Calculated work function, maximum atomic spin moment and surface energy for films that contain silicon

6 films that contain silicon. Columns: work function, maximum atomic spin moment and surface energy. Values calculated with PBE, run in Quantum ESPRESSO.

\begin{tabular}{lrrrrr}
\hline
crystal & crystal structure & film & work function (eV) & max. spin moment of an atom (μB) & surface energy (J/m²) \\
\hline
LaMnSi(100) & P4/nmm & 8.0 Å & 2.92 & 2.2 & 1.2 \\
FeSi2(111) & fluorite & 6.2 Å & 5.07 & 0.0 & 1.3 \\
YTiSi(100) & P4/nmm & 6.1 Å & 3.53 & 0.4 & 1.6 \\
FeCo2Si(110) & Heusler & 4.0 Å & 4.75 & 2.9 & 2.0 \\
MnIrSi(010) & Pnma & 5.8 Å & 4.70 & 3.6 & 2.1 \\
MnCoSi(100) & Pnma & 11.4 Å & 4.08 & 3.4 & 2.2 \\
\hline
\end{tabular}

Range of surface energy: from 1.2 J/m² for LaMnSi(100) to 2.2 J/m² for MnCoSi(100). Where the maximum atomic spin moment is larger, the surface energy is mostly higher too. LaMnSi(100) vs FeSi2(111): the maximum atomic spin moment of LaMnSi(100) is larger (2.2 μB vs 0.0 μB), its surface energy lower (1.2 J/m² vs 1.3 J/m²). Contrary to the trend.